Table of distance to the site's neighbours and change in volume per atom for cadmium-doped crystals that contain phosphorus

This table covers 12 cadmium-doped crystals that contain phosphorus. Listed are distance to the site's neighbours and change in volume per atom, calculated at the PET-OMat-S level with UPET 0.3.1.

| crystal | crystal structure | defect | mean distance to neighbours (Å) | change in volume (%) |
|---|---|---|---|---|
| BP | zinc blende | Cd-doped, cell of 54 atoms | 2.32 | 3.5 |
| Li2AuP | P6_3/mmc | Cd-doped, cell of 32 atoms | 2.89 | 1.8 |
| Al3Ga3PN5 | P3m1 | Cd-doped, cell of 36 atoms | 2.24 | 1.7 |
| AlGaAsP | R3m | Cd-doped, cell of 28 atoms | 2.59 | 1.5 |
| GaAlP2 | R3m | Cd-doped, cell of 32 atoms | 2.52 | 1.5 |
| Ga2InAs2P | P3m1 | Cd-doped, cell of 24 atoms | 2.60 | 1.4 |
| Al2In3As4P | R3m | Cd-doped, cell of 30 atoms | 2.68 | 1.3 |
| GaP | wurtzite | Cd-doped, cell of 36 atoms | 2.52 | 1.2 |
| Ga3SbAsP | P3m1 | Cd-doped, cell of 24 atoms | 2.60 | 1.2 |
| Ga3InP4 | R3m | Cd-doped, +3% biaxial strain in the (0001) plane, cell of 32 atoms | 2.54 | 0.6 |
| GaInP2 | R3m | Cd-doped, −1% biaxial strain in the (0001) plane, cell of 32 atoms | 2.52 | 0.1 |
| AlTlAsP | P3m1 | Cd-doped, cell of 36 atoms | 2.59 | -0.8 |

In this table, distance to the site's neighbours and change in volume per atom show no clear relation.